Table of surface energy and mean nearest-neighbour distance for films that contain selenium

The surface energy and mean nearest-neighbour distance of 8 films that contain selenium are collected here. Each value is the result of a calculation with Stillinger-Weber in LAMMPS 22 Jul 2025.

```json
[
  {"crystal": "ZnHgTeSe(11-20)", "crystal structure": "R3m", "film": "8.6 Å", "surface energy (J/m²)": 0.627, "mean nearest-neighbour distance (Å)": 2.5503},
  {"crystal": "Zn6Se5S(010)", "crystal structure": "Cm", "film": "18.1 Å", "surface energy (J/m²)": 0.962, "mean nearest-neighbour distance (Å)": 2.4140},
  {"crystal": "ZnCdTeSe(11-20)", "crystal structure": "R3m", "film": "6.3 Å", "surface energy (J/m²)": 0.637, "mean nearest-neighbour distance (Å)": 2.5637},
  {"crystal": "Zn2CdSe2S(010)", "crystal structure": "Cm", "film": "8.1 Å", "surface energy (J/m²)": 0.929, "mean nearest-neighbour distance (Å)": 2.4240},
  {"crystal": "ZnCd3Se2S2(11-20)", "crystal structure": "R3m", "film": "10.3 Å", "surface energy (J/m²)": 0.838, "mean nearest-neighbour distance (Å)": 2.4851},
  {"crystal": "Cd2SeS(11-20)", "crystal structure": "P3m1", "film": "8.4 Å", "surface energy (J/m²)": 0.837, "mean nearest-neighbour distance (Å)": 2.5488},
  {"crystal": "Cd6TeSe2S3(10-10)", "crystal structure": "P31m", "film": "19.5 Å", "surface energy (J/m²)": 0.796, "mean nearest-neighbour distance (Å)": 2.5642},
  {"crystal": "Zn5Se4S(11-20)", "crystal structure": "R3m", "film": "8.0 Å", "surface energy (J/m²)": 0.980, "mean nearest-neighbour distance (Å)": 2.4221}
]
```

There is a broad trend in the table. A larger mean nearest-neighbour distance tends to go with a lower surface energy, though not in every case. Cd6TeSe2S3(10-10) and ZnHgTeSe(11-20) go against this. Although Cd6TeSe2S3(10-10) has the larger mean nearest-neighbour distance of the two (2.5642 Å and 2.5503 Å), its surface energy of 0.796 J/m² is higher than the 0.627 J/m² of ZnHgTeSe(11-20). Crystals that contain tellurium, 3 in all, average 0.687 J/m² in surface energy, against 0.909 J/m² for the rest.